Computed mean nearest-neighbour distance, minimum direct gap, surface energy and electron affinity for a set of films with (11-20) faces that contain oxygen

The table lists the mean nearest-neighbour distance, minimum direct gap, surface energy and electron affinity of 7 films with (11-20) faces that contain oxygen, which I calculated with r2SCAN in VASP.

```
crystal        crystal structure    film  mean nearest-neighbour distance (Å)  minimum direct gap (eV)  surface energy (J/m²)  electron affinity (eV)
LaCuO2(11-20)               R-3m   3.9 Å                                 1.90                     2.78                   0.73                   1.511
MgSiO3(11-20)                R3c   4.8 Å                                 1.77                     4.05                   1.32                   2.498
CdGeO3(11-20)               R-3c   7.9 Å                                 1.93                     1.50                   1.03                   5.294
KClO3(11-20)                 R3m   8.6 Å                                 1.75                     5.93                   0.18                   0.791
ZnSiO3(11-20)                R3m   9.4 Å                                 1.74                     3.56                  -0.06                   3.736
CsClO3(11-20)                R3m   9.5 Å                                 1.83                     5.89                   0.18                   0.763
Cs2O(11-20)                 R-3m  10.3 Å                                 2.71                     1.14                   0.24                   1.072
```

- As a tendency, the crystals whose minimum direct gap is larger have a smaller mean nearest-neighbour distance.
- An exception to this tendency: CsClO3(11-20) has a minimum direct gap of 5.89 eV, above the 3.56 eV of ZnSiO3(11-20), but its mean nearest-neighbour distance (1.83 Å) is larger than that of ZnSiO3(11-20) (1.74 Å).
- The largest minimum direct gap I found is that of KClO3(11-20) (5.93 eV). The smallest minimum direct gap is that of Cs2O(11-20) (1.14 eV).